For this exercise we take 13 crystals that contain mercury and tabulate their Poisson's ratio and elastic constant C12. Every value was calculated with PET-OMat-S, using UPET 0.3.1.

```
crystal,Poisson's ratio,C12 (GPa)
Be4HgTe5 (I-4),0.257,30.63
Al4HgAs4Se (R3m),0.267,37.55
Zn3CdHgS5 (R3m),0.318,43.55
CsHgCl3 (cubic perovskite),0.326,18.34
HgRu2Si (P4/mmm),0.326,124.37
Cd2HgTe2Se (I-4m2),0.329,19.70
ZnCdHgSe3 (P3m1),0.329,32.09
Hg4TeSe3 (P-43m),0.334,34.56
Cd5Hg3SeS7 (R3m),0.348,38.41
CdHgS2 (R3m),0.348,39.50
MgCd2HgS4 (P3m1),0.354,44.96
Hg2TeS (P-4m2),0.355,22.49
HgPt (P4/mmm),0.391,105.44
```

Knowing the Poisson's ratio of a crystal in this table tells us little about its elastic constant C12. A near match in Poisson's ratio between HgRu2Si and Cd2HgTe2Se (0.326 against 0.329) does not carry over to the elastic constant C12, which is 124.37 GPa for HgRu2Si and 19.70 GPa for Cd2HgTe2Se. Looking down the elastic constant C12 column, the values run from 18.34 GPa for CsHgCl3 up to 124.37 GPa for HgRu2Si.